# Table of Young's modulus and transverse speed of sound for crystals of four elements

The table below lists the Young's modulus and transverse speed of sound I have calculated so far for 8 crystals of four elements, using MACE-MPA-0 in MACE.

```
crystal             Young's modulus (GPa)  transverse speed of sound (km/s)
MnFe2Ni6Pd3 (Pmm2)                 222.70                               3.1
La3Rh3Sn2Sb (Amm2)                  94.92                               2.0
ZrHf2VO8 (C2/m)                    239.68                               3.3
FeNiPdPt (P4/mmm)                  231.94                               2.7
ZrHfMoSi6 (P2)                     252.21                               3.9
CuAg3SO (R3m)                       15.17                               0.9
ScHf2NbO8 (Cmm2)                   237.95                               3.7
La3Ge2N3O4 (Immm)                  202.13                               3.3
```

As far as I can see, the Young's modulus tends to follow the transverse speed of sound: where the transverse speed of sound is higher, the Young's modulus is usually higher too. The trend does not hold for La3Ge2N3O4 and FeNiPdPt. Although the transverse speed of sound of La3Ge2N3O4 is higher (3.3 km/s compared with 2.7 km/s), its Young's modulus of 202.13 GPa is lower than the 231.94 GPa of FeNiPdPt. Among the crystals that contain hafnium, 3 in all, the transverse speed of sound averages 3.6 km/s, against 2.4 km/s for the others. The transverse speed of sound ranges from 0.9 km/s for CuAg3SO to 3.9 km/s for ZrHfMoSi6.